Computed mean nearest-neighbour distance and density of crystals of space group Pa-3 that contain oxygen

The table lists mean nearest-neighbour distance and density for 10 crystals of space group Pa-3 that contain oxygen. All values were calculated with PBEsol in Quantum ESPRESSO 7.5.

| crystal | mean nearest-neighbour distance (Å) | density (g/cm³) |
|---|---|---|
| ZnN2O6 | 1.35 | 3.0 |
| MgN2O6 | 1.35 | 2.3 |
| MnN2O6 | 1.36 | 2.7 |
| SnS2O6 | 1.61 | 3.6 |
| RuO2 | 1.97 | 7.9 |
| CdO2 | 1.76 | 6.4 |
| SnSe2O6 | 1.76 | 4.4 |
| AlHO2 | 1.38 | 3.7 |
| SnO2 | 2.09 | 7.5 |
| PbO2 | 2.19 | 10.3 |

Of all entries, PbO2 has the highest density (10.3 g/cm³) and MgN2O6 the lowest (2.3 g/cm³). Crystals with a larger mean nearest-neighbour distance mostly have a higher density as well. Compare MnN2O6 with ZnN2O6. MnN2O6 has the larger mean nearest-neighbour distance, 1.36 Å against 1.35 Å, and still its density of 2.7 g/cm³ is lower than the 3.0 g/cm³ of ZnN2O6. The 3 crystals that contain nitrogen have a mean density of 2.7 g/cm³, the others one of 6.3 g/cm³.